We report here the shortest interatomic distance and density of 12 crystals with the diamond structure. Each value comes from a PBEsol calculation run in the unnamed plane-wave code.

| crystal | shortest distance (Å) | density (g/cm³) |
|---|---|---|
| Ir | 2.38 | 15.3 |
| Re | 2.42 | 14.1 |
| Ta | 2.60 | 11.1 |
| Rh | 2.35 | 8.5 |
| Ni | 2.17 | 6.2 |
| Cr | 2.17 | 5.5 |
| Ga | 2.49 | 4.8 |
| Se | 2.69 | 4.3 |
| Ti | 2.39 | 3.8 |
| Sc | 2.73 | 2.4 |
| B | 1.75 | 2.2 |
| Be | 2.11 | 1.0 |

Of all entries, B shows the smallest shortest interatomic distance, 1.75 Å, and Sc the largest, 2.73 Å. No clear connection between the density and the shortest interatomic distance can be seen in these data.